**Films with (11-20) faces that contain aluminium and their calculated density of states near the Fermi level and work function**

The following values of density of states near the Fermi level and work function were obtained from LDA calculations in VASP 6.6.1 for 6 films with (11-20) faces that contain aluminium. All calculations use crystal structures that had previously been relaxed with PBEsol.

```
crystal            crystal structure    film  DOS within 0.2 eV of the Fermi level (states/eV per atom)  work function (eV)
Al4NiRu(11-20)                  R-3m   6.1 Å                                                        0.5               4.584
Al2Ga2PdGe(11-20)                R3m   8.6 Å                                                        0.3               4.671
Al3CoCu(11-20)                  P3m1   8.1 Å                                                        0.5               4.836
AlAu2Sn(11-20)                 P-6m2   8.2 Å                                                        0.3               4.605
Al2PN(11-20)                    R-3m   9.4 Å                                                        0.1               4.851
SrAl2(11-20)                  P6/mmm  13.9 Å                                                        0.8               3.893
```

The highest density of states near the Fermi level in the table belongs to SrAl2(11-20), at 0.8 states/eV per atom, and the lowest to Al2PN(11-20), at 0.1 states/eV per atom. As a general tendency, the work function is smaller where the density of states near the Fermi level is higher. The tendency does not hold for every pair. For Al3CoCu(11-20), the density of states near the Fermi level is higher than for AlAu2Sn(11-20) (0.5 states/eV per atom and 0.3 states/eV per atom), but the work function is larger (4.836 eV and 4.605 eV).